We calculated density and mean nearest-neighbour distance for 15 crystals that contain rhodium. The method was SCAN. The program was VASP. The results are listed below. The mean atomic mass follows directly from the formula of each crystal.

\begin{tabular}{lrrrr}
\hline
crystal & structure & density (g/cm³) & mean atomic mass (u) & mean nearest-neighbour distance (Å) \\
\hline
RhIr & P4/mmm & 18.105 & 147.6 & 2.6699 \\
AlCuRh & Fmmm & 7.989 & 64.5 & 2.4701 \\
HfRh3 & Cu3Au type & 13.794 & 121.8 & 2.7473 \\
Co3Rh & P-6m2 & 10.074 & 69.9 & 2.4720 \\
ScRh & CsCl type & 7.531 & 73.9 & 2.7666 \\
RhIr & R-3m & 18.146 & 147.6 & 2.6691 \\
Li2AlRhO4 & P-3m1 & 4.050 & 26.0 & 1.8190 \\
Rh2WMo & P4/mmm & 14.107 & 121.4 & 2.7119 \\
Li2GaRhO4 & P-3m1 & 4.638 & 31.3 & 1.8322 \\
RhSb3 & Im-3 & 7.850 & 117.0 & 2.6056 \\
Co2AgRh & P3m1 & 10.423 & 82.2 & 2.4928 \\
BaRh2As2 & I4/mmm & 7.758 & 98.6 & 2.6263 \\
RhRu3 & Cu3Au type & 12.746 & 101.5 & 2.6545 \\
FeRh & CsCl type & 10.029 & 79.4 & 2.5749 \\
YRh2Si2 & I4/mmm & 7.287 & 70.2 & 2.5158 \\
\hline
\end{tabular}

The mean nearest-neighbour distance ranges from 1.8190 Å for Li2AlRhO4 to 2.7666 Å for ScRh. Crystals with a larger mean nearest-neighbour distance mostly have a higher mean atomic mass as well. ScRh and RhSb3 run against this tendency. The mean nearest-neighbour distance of ScRh is larger, at 2.7666 Å against 2.6056 Å. Yet its mean atomic mass is lower, at 73.9 u against 117.0 u.